Comparison of longitudinal speed of sound, shear modulus, density and Poisson's ratio across crystals that contain copper

The table lists the longitudinal speed of sound, shear modulus, density and Poisson's ratio of 16 crystals that contain copper, calculated with PBEsol in the unnamed plane-wave code.

| crystal | structure | longitudinal speed of sound (km/s) | shear modulus (GPa) | density (g/cm³) | Poisson's ratio |
|---|---|---|---|---|---|
| Cs2InCuO2 | C2/m | 2.156 | 5.1 | 4.354 | 0.333 |
| Al3NiCuRh | Amm2 | 5.913 | 57.3 | 6.514 | 0.332 |
| Ga2CuAgTeSe3 | P1 | 3.991 | 23.3 | 5.810 | 0.332 |
| TiAlCu | Imma | 6.767 | 84.1 | 5.394 | 0.242 |
| Ga2CuAgSe4 | I-4 | 4.144 | 24.2 | 5.692 | 0.336 |
| ZrHfCu | I4mm | 4.441 | 55.0 | 10.029 | 0.307 |
| CuIrWMo | Pmm2 | 5.391 | 121.4 | 15.776 | 0.320 |
| TiAlCuW | F-43m | 4.881 | 42.5 | 9.276 | 0.381 |
| TaCu5 | C2/m | 4.730 | 53.7 | 11.040 | 0.361 |
| Cu2SiTe3 | Imm2 | 4.056 | 25.9 | 5.861 | 0.316 |
| Cu3AgBr4 | P-43m | 3.331 | 8.5 | 5.484 | 0.418 |
| Al5FeCu4 | P4/mmm | 6.139 | 58.9 | 5.888 | 0.319 |
| Cu2AgPSe4 | I-42m | 4.151 | 20.8 | 5.696 | 0.365 |
| Ti2CuMo | Heusler | 5.965 | 66.9 | 7.288 | 0.326 |
| CuPtIrRu | P4mm | 5.306 | 148.5 | 16.972 | 0.275 |
| MgMnCu4Si2S8 | Pm | 5.760 | 29.0 | 3.719 | 0.346 |

The highest Poisson's ratio in the table belongs to Cu3AgBr4 (0.418), the lowest to TiAlCu (0.242). A higher Poisson's ratio generally goes with a lower shear modulus. An exception is TiAlCuW. With a higher Poisson's ratio than Cs2InCuO2 (0.381 and 0.333), it has the higher shear modulus (42.5 GPa and 5.1 GPa). A further exception is Al3NiCuRh, which has a higher Poisson's ratio than Cu2SiTe3 (0.332 against 0.316), yet its shear modulus is higher: 57.3 GPa against 25.9 GPa.